Calculations with SIESTA at the PBEsol level yielded the density, mean nearest-neighbour distance and band gap reported below for 11 crystals that contain iodine. The mean atomic mass requires no calculation, as it is fixed by the chemical formula.

| crystal | mean atomic mass (u) | density (g/cm³) | mean nearest-neighbour distance (Å) | band gap (eV) |
|---|---|---|---|---|
| Cs2Sn2IBr4Cl (P4/mmm) | 99 | 4.2 | 3.08 | 0.19 |
| K2PtI6 (P4/mnc) | 115 | 5.3 | 2.91 | 0.70 |
| Na3SbAs2I2 (Fmm2) | 74 | 4.1 | 2.90 | 0.00 |
| Hf2Sn2PI (P4mm) | 125 | 9.4 | 2.85 | 0.00 |
| AuI (zinc blende) | 162 | 8.1 | 2.78 | 0.00 |
| Zr2HfWI12 (R-3m) | 129 | 4.9 | 2.77 | 0.00 |
| LiI (zinc blende) | 67 | 3.5 | 2.75 | 4.57 |
| KPtS6I (P312) | 61 | 3.8 | 2.47 | 0.00 |
| CaMg2CdI2N2 (Cmm2) | 60 | 4.1 | 2.31 | 0.94 |
| Au2IO3 (R-3m) | 95 | 9.3 | 2.20 | 0.00 |
| LiIO3 (P6_3) | 36 | 4.7 | 1.93 | 2.52 |

The density and the mean atomic mass tend to increase together, so that crystals whose density is higher mostly show a higher mean atomic mass. Not all pairs follow the trend. For Au2IO3, the density is higher than for Zr2HfWI12 (9.3 g/cm³ against 4.9 g/cm³), while the mean atomic mass of Au2IO3 (95 u) is lower than that of Zr2HfWI12 (129 u). Despite heavier atoms, Zr2HfWI12 is less dense than Au2IO3. The reason is its larger volume per atom, 44.122 Å³ compared with 16.940 Å³ for Au2IO3.

It is usual for PBEsol to give band gaps smaller than the measured ones.